## A table of defect formation energy and maximum shift of a host atom for point defects in crystals that contain selenium

Here we look at 9 point defects in crystals that contain selenium. For each one, the defect formation energy and maximum shift of a host atom were calculated with PET-OMat-S, using UPET.

| crystal | crystal structure | defect | defect formation energy (eV) | max. shift of a host atom (Å) |
|---|---|---|---|---|
| Zn2Pb6Se5S3 | Pm | Se-on-S antisite (next to 3 Zn), cell of 32 atoms | -0.10 | 0.10 |
| Zn5TeSeS3 | Imm2 | Se-on-S antisite (site 2 of 3), cell of 30 atoms | 0.20 | 0.09 |
| Cd4Hg2SeS5 | P3m1 | H interstitial, cell of 37 atoms | 0.47 | 0.77 |
| Cd5HgSeS5 | P31m | H interstitial, cell of 37 atoms | 0.61 | 0.75 |
| Pd2TeSe3 | P2_1 | Se vacancy (site 2 of 3), cell of 23 atoms | 1.63 | 0.60 |
| Mn2SeS | R-3m | Se vacancy, cell of 27 atoms | 2.35 | 0.15 |
| AlCuSiSe4 | I-4 | Se-on-Si antisite, cell of 35 atoms | 2.43 | 0.30 |
| ZrHf2Se3S3 | – | Se vacancy (next to 1 Hf and 2 Zr), sheet, cell of 26 atoms | 2.69 | 0.34 |
| Zn2SeS | P-4m2 | Zn vacancy, cell of 31 atoms | 3.48 | 0.15 |

- The largest maximum shift of a host atom in this table is that of the H interstitial in Cd4Hg2SeS5, 0.77 Å, while the smallest is that of the Se-on-S antisite in Zn5TeSeS3, 0.09 Å.
- If you compare the maximum shift of a host atom with the defect formation energy, you will not find any clear pattern here.
- Averaged over the 3 crystals that contain zinc, the maximum shift of a host atom is 0.11 Å, compared with 0.48 Å for the remaining crystals.

Each defect is neutral, and its energy is given for atoms exchanged with the pure elements.